### Band gaps of crystals that contain boron

This table contains 20 crystals that contain boron with their band gaps, calculated with PBE0@PBE in GPAW 26.7.0. Structure relaxation was carried out with PBE prior to the calculations reported here. The column for mean atomic mass is computed from the formula alone.

| crystal | structure | mean atomic mass (u) | band gap (eV) |
|---|---|---|---|
| Li2ZrAlBO6 | R3m | 21.7 | 5.5 |
| GaBAs2 | P-4m2 | 57.6 | 1.7 |
| BPC2 | P222_1 | 16.5 | 2.3 |
| Al2In3BN6 | P31m | 41.1 | 2.5 |
| Al2GaBN4 | I-42m | 23.8 | 5.0 |
| Na2ZrAlBO6 | R3m | 24.6 | 5.4 |
| Al3Ga2BN6 | P3m1 | 26.3 | 4.8 |
| AlBP2 | R3m | 24.9 | 1.9 |
| Al6GaBN8 | P-42m | 22.2 | 5.2 |
| Na7LiB4O10 | P1 | 16.9 | 6.1 |
| LiBS2 | R3m | 20.5 | 2.7 |
| Li4B2O5 | C2/c | 11.8 | 7.4 |
| NaLi7B4O10 | P1 | 12.5 | 6.9 |
| B3SbAs2 | Cc | 50.7 | 2.2 |
| AuBS2 | I-42d | 68.0 | 3.0 |
| Al4GaBN6 | Cm | 22.7 | 5.7 |
| InB2N3 | Cm | 29.7 | 4.3 |
| Ba2HgB2O6 | R-3m | 53.9 | 3.9 |
| Al2GaBN4 | I-4 | 23.8 | 5.0 |
| Al2GaBP4 | P3m1 | 32.3 | 2.2 |

Crystals with a higher mean atomic mass tend to have a smaller band gap. Na2ZrAlBO6 departs from the tendency relative to BPC2: mean atomic mass 24.6 u against 16.5 u, band gap 5.4 eV against 2.3 eV. Its band gap is thus larger although its mean atomic mass is higher. For the 3 entries that contain phosphorus, the mean band gap is 2.1 eV. It is 4.5 eV for all other entries. Whether each crystal can be synthesised is not determined by calculations of this kind, and some of them are hypothetical.